## Lattice parameter c and mean nearest-neighbour distance for a set of crystals of space group Pmc2_1 that contain nitrogen

The table below lists the lattice parameter c and mean nearest-neighbour distance of 12 crystals of space group Pmc2_1 that contain nitrogen, all calculated with PET-OMat-S in UPET.

| crystal | c (Å) | mean nearest-neighbour distance (Å) |
|---|---|---|
| In2AsN | 6.457 | 2.326 |
| AlGaAsN | 5.867 | 2.089 |
| Ga2PN | 5.806 | 2.095 |
| AlGaPN | 5.754 | 2.069 |
| Al2PN | 5.645 | 2.038 |
| ScInN2 | 5.565 | 2.130 |
| GaInN2 | 5.515 | 2.024 |
| YGaN2 | 5.280 | 2.046 |
| GaAlN2 | 5.137 | 1.917 |
| AlSbN2 | 5.070 | 1.920 |
| AlBPN | 5.018 | 1.781 |
| B2PN | 4.775 | 1.697 |

- The largest lattice parameter c in this table is that of In2AsN, 6.457 Å, while the smallest is that of B2PN, 4.775 Å.
- As a rule, crystals with a larger mean nearest-neighbour distance also have a larger lattice parameter c, though there are exceptions.
- Not every pair follows this. The lattice parameter c of ScInN2 (5.565 Å) is smaller than that of AlGaAsN (5.867 Å), even though ScInN2 has a larger mean nearest-neighbour distance, 2.130 Å against 2.089 Å.
- Averaged over the 3 crystals that contain indium, the lattice parameter c is 5.846 Å, compared with 5.372 Å for the remaining crystals.